# Computed lattice parameter a, density of states near the Fermi level, Fermi velocity and density of selected crystals with the fcc structure

Listed below are the lattice parameter a, density of states near the Fermi level, Fermi velocity and density of 7 crystals with the fcc structure. All values were obtained from rSCAN calculations in GPAW.

| crystal | a (Å) | DOS within 0.2 eV of the Fermi level (states/eV per atom) | mean Fermi velocity (×10⁵ m/s) | density (g/cm³) |
|---|---|---|---|---|
| Ta | 4.21 | 1.107 | 5.85 | 16.133 |
| Rh | 3.81 | 1.288 | 6.21 | 12.333 |
| Ag | 4.11 | 0.258 | 14.71 | 10.352 |
| Cu | 3.58 | 0.282 | 11.58 | 9.201 |
| Sb | 4.78 | 0.690 | 14.04 | 7.418 |
| In | 4.71 | 0.434 | 15.14 | 7.283 |
| Ti | 4.10 | 1.572 | 3.51 | 4.620 |

- With 16.133 g/cm³, the density of Ta is the highest in the set. With 4.620 g/cm³, that of Ti is the lowest.
- The lattice parameter a and the density show no systematic relation here.
- A similar lattice parameter a does not imply a similar density, as seen for Ag (4.11 Å, 10.352 g/cm³) and Ti (4.10 Å, 4.620 g/cm³).